Here are isotopically pure lattice thermal conductivity at 300 K and formation energy for 6 crystals of three elements. None of these are measured. They were calculated with r2SCAN in the unnamed code.

```
crystal	lattice thermal conductivity at 300 K, single isotopes (W/(m K))	formation energy (eV/atom)
Ga2In5N7 (R3m)	47.66	-0.1795
Ga3In2Sb5 (I-4m2)	12.96	-0.2178
Ga2SbAs (P3m1)	19.01	-0.2933
In5SbAs4 (Imm2)	13.42	-0.3513
Zn3HgTe4 (P-43m)	3.46	-0.4624
LaYO3 (P-6m2)	12.14	-3.5099
```

As a rule, a higher isotopically pure lattice thermal conductivity at 300 K comes with a higher formation energy. The rule is not strict. The tendency does not hold for Ga2SbAs and Ga3In2Sb5. The isotopically pure lattice thermal conductivity at 300 K is 19.01 W/(m K) for Ga2SbAs and 12.96 W/(m K) for Ga3In2Sb5. The formation energy is -0.2933 eV/atom for Ga2SbAs and -0.2178 eV/atom for Ga3In2Sb5, so lower for Ga2SbAs. The formation energy ranges from -3.5099 eV/atom for LaYO3 to -0.1795 eV/atom for Ga2In5N7.